## Table of Fermi velocity and density of states near the Fermi level: crystals that contain carbon

We calculated the Fermi velocity and density of states near the Fermi level of 14 crystals that contain carbon with AM05 in Quantum ESPRESSO 7.5 and give the results in the table. Structural relaxation was done first, with r2SCAN, and the calculations here were run on the resulting structures. The mean atomic mass is not a calculated result. It follows directly from the formula.

| crystal | structure | mean atomic mass (u) | mean Fermi velocity (×10⁵ m/s) | DOS within 0.2 eV of the Fermi level (states/eV per atom) |
|---|---|---|---|---|
| TiTaCN | P4/mmm | 64 | 7.6 | 0.37 |
| TiNbCN | P4/mmm | 42 | 7.2 | 0.38 |
| GePb2C | R3m | 125 | 5.6 | 0.24 |
| TiVCN | P4/mmm | 31 | 4.9 | 0.51 |
| TaSiC2 | P-4m2 | 58 | 4.1 | 0.51 |
| WSiC2 | P-4m2 | 59 | 4.0 | 0.68 |
| MoSiC2 | P-4m2 | 37 | 3.8 | 0.69 |
| TaWC2 | Pmm2 | 97 | 3.7 | 0.63 |
| NbWC2 | Pmm2 | 75 | 3.6 | 0.63 |
| NbSiC2 | P-4m2 | 36 | 3.4 | 0.65 |
| HfNbSiC | R3m | 78 | 3.3 | 0.73 |
| ZrNbSiC | R3m | 56 | 3.2 | 0.73 |
| VWC2 | Pmm2 | 65 | 3.0 | 0.75 |
| TiWC2 | Pmm2 | 64 | 2.7 | 0.84 |

The density of states near the Fermi level and the Fermi velocity tend to run against each other. A higher density of states near the Fermi level usually comes with a lower Fermi velocity. One case against the tendency: WSiC2 has a density of states near the Fermi level of 0.68 states/eV per atom and NbWC2 one of 0.63 states/eV per atom, but the Fermi velocity of WSiC2 (4.0 ×10⁵ m/s) is higher than that of NbWC2 (3.6 ×10⁵ m/s). The mean density of states near the Fermi level is 0.42 states/eV per atom for the 3 crystals that contain nitrogen and 0.64 states/eV per atom for those that do not. Of the crystals in the table, TiWC2 has the highest density of states near the Fermi level, 0.84 states/eV per atom, and GePb2C the lowest, 0.24 states/eV per atom.

Not all of these crystals are necessarily possible to make. The calculations do not settle that, and some exist only on paper.